Below you will find 11 aluminium-doped crystals, together with their maximum atomic spin moment and distance to the site's neighbours. These numbers were calculated using the unnamed code and r2SCAN.

| crystal | crystal structure | defect | max. spin moment of an atom (μB) | mean distance to neighbours (Å) |
|---|---|---|---|---|
| Si3C5 | P-43m | Al-doped, cell of 64 atoms | 0.04 | 1.86 |
| Mg2SiSnO6 | R3 | Al-doped, cell of 40 atoms | 0.06 | 1.92 |
| Rb2SnCl6 | Fm-3m | Al-doped, cell of 36 atoms | 0.11 | 2.32 |
| MgCdSn2O6 | R3 | Al-doped, cell of 40 atoms | 0.11 | 1.95 |
| LiNbO3 | R3c | Al-doped, cell of 40 atoms | 0.27 | 1.93 |
| Fe5SiB2 | I4/mcm | Al-doped, cell of 32 atoms | 2.62 | 2.32 |
| Fe3Ge | Fm-3m | Al-doped, cell of 32 atoms | 2.71 | 2.50 |
| Fe2CoGe | F-43m | Al-doped, cell of 32 atoms | 2.86 | 2.48 |
| FeIr4 | I4/m | Al-doped, cell of 30 atoms | 3.23 | 2.71 |
| MnNi3O4 | P2/m | Al-doped, cell of 32 atoms | 4.11 | 1.94 |
| MnSe | rock salt | Al-doped, cell of 28 atoms | 4.37 | 2.67 |

Of the crystals in the table, Al-doped FeIr4 has the largest distance to the site's neighbours, at 2.71 Å, and Al-doped Si3C5 has the smallest, at 1.86 Å. The maximum atomic spin moment and the distance to the site's neighbours tend to rise together in this table, although not without exception. Compared with Al-doped Fe3Ge, Al-doped MnNi3O4 has the larger maximum atomic spin moment (4.11 μB against 2.71 μB), yet its distance to the site's neighbours of 1.94 Å is smaller than the 2.50 Å of Al-doped Fe3Ge.